The table collects calculated longitudinal speed of sound, minimum optical phonon frequency and Poisson's ratio for 16 crystals of four elements. The method was PET-OMat-S, and the program UPET.

| crystal | structure | longitudinal speed of sound (km/s) | min. optical phonon at Γ (cm⁻¹) | Poisson's ratio |
|---|---|---|---|---|
| Li2ScGaO4 | C2/m | 6.63 | 172.24 | 0.2790 |
| Li12ReMoN8 | P-4m2 | 6.82 | 144.18 | 0.1614 |
| TiCrCN | R3m | 7.96 | 137.48 | 0.2927 |
| TiNbAl2Ru4 | R-3m | 6.32 | 129.23 | 0.3028 |
| Zr2HfMoSi4 | Pm | 6.23 | 126.54 | 0.2517 |
| AlInFe4B4 | Cmmm | 6.46 | 109.62 | 0.3082 |
| ZrTi2CrC4 | C2/m | 8.63 | 108.77 | 0.2357 |
| Ni2IrSi2Ge | Pm | 5.34 | 81.46 | 0.3226 |
| NiIr2RuSi8 | Cm | 5.56 | 72.93 | 0.3928 |
| Co3PtSi2Sn2 | Pm | 4.78 | 72.34 | 0.3254 |
| Ga3In3As4P2 | Cm | 4.43 | 42.04 | 0.2623 |
| Ga4FeAgSe8 | C2 | 3.40 | 41.68 | 0.2670 |
| AgAuPdSn | Pm | 3.20 | 39.43 | 0.4063 |
| ZnCd3Te3Se | R3m | 3.27 | 24.60 | 0.3263 |
| CaSnPbCl6 | P312 | 3.52 | 19.61 | 0.3290 |
| HfVCu2O4 | P4/mmm | 5.41 | -83.92 | 0.4006 |

Of all the crystals listed, ZrTi2CrC4 has the highest longitudinal speed of sound (8.63 km/s) and AgAuPdSn the lowest (3.20 km/s). There is a tendency for longitudinal speed of sound and minimum optical phonon frequency to go together: a higher longitudinal speed of sound generally comes with a higher minimum optical phonon frequency. An exception is HfVCu2O4: its longitudinal speed of sound is higher than that of Ga4FeAgSe8 (5.41 km/s against 3.40 km/s), yet its minimum optical phonon frequency is lower (-83.92 cm⁻¹ against 41.68 cm⁻¹). Likewise, ZrTi2CrC4 and Li2ScGaO4 do not follow the pattern. The longitudinal speed of sound of ZrTi2CrC4 is higher than that of Li2ScGaO4 (8.63 km/s and 6.63 km/s respectively), whereas its minimum optical phonon frequency is lower (108.77 cm⁻¹ against 172.24 cm⁻¹). If we separate the 3 crystals that contain titanium from the rest, we find a mean longitudinal speed of sound of 7.64 km/s for them and of 5.00 km/s for the others. Compare Ni2IrSi2Ge and HfVCu2O4. Their longitudinal speed of sound is almost equal, at 5.34 km/s and 5.41 km/s, whereas the minimum optical phonon frequency is 81.46 cm⁻¹ for the one and -83.92 cm⁻¹ for the other.

In the table, a negative frequency stands for an imaginary one. An imaginary frequency shows that the structure is not stable in this form. Whether all of these crystals can be made is not something calculations of this sort can settle. Some of them exist only on paper.